For 16 crystals of space group R3m, the minimum direct gap and effective hole mass given here were computed at the PBEsol level using CP2K. The crystal structures used here had previously been relaxed with r2SCAN. Unlike the other columns, the mean atomic mass is obtained from the formula rather than from the calculations.

| crystal | mean atomic mass (u) | minimum direct gap (eV) | hole mass (mₑ) |
|---|---|---|---|
| ScAlO3 | 24 | 4.319 | 0.869 |
| Si2GeN4 | 26 | 2.606 | 0.825 |
| Al5B2P7 | 27 | 1.219 | 0.337 |
| NaAsNF | 33 | 2.135 | 1.251 |
| KLiNb2O6 | 33 | 2.551 | 1.568 |
| ScZn3InO6 | 41 | 1.000 | 1.476 |
| MgZn2CdO4 | 41 | 0.310 | 0.317 |
| Al5As3P2 | 42 | 2.067 | 0.310 |
| Sc3In2N5 | 43 | 0.997 | 0.438 |
| Al3In2P5 | 47 | 1.458 | 0.291 |
| Al5B2As7 | 49 | 0.405 | 0.180 |
| Al2In3P5 | 55 | 1.087 | 0.222 |
| AlGaIn3P5 | 60 | 0.707 | 0.171 |
| CsAlBr2Cl2 | 65 | 1.900 | 1.062 |
| Al2In3As3P2 | 69 | 0.554 | 0.143 |
| CsLuBr2Cl2 | 90 | 4.313 | 2.108 |

There is a general tendency for the effective hole mass to increase along with the minimum direct gap, with some departures from it. A case that does not fit is the comparison of Al5As3P2 (minimum direct gap 2.067 eV, effective hole mass 0.310 mₑ) with ScZn3InO6 (minimum direct gap 1.000 eV, effective hole mass 1.476 mₑ), where the larger minimum direct gap is accompanied by a smaller effective hole mass. The 6 crystals that contain phosphorus have a mean effective hole mass of 0.246 mₑ, compared with 1.009 mₑ for the others. The effective hole masses range from 0.143 mₑ for Al2In3As3P2 to 2.108 mₑ for CsLuBr2Cl2. For ScZn3InO6 the minimum direct gap is 1.000 eV and the effective hole mass 1.476 mₑ. For Sc3In2N5 the values are 0.997 eV and 0.438 mₑ, so only the effective hole mass differs appreciably.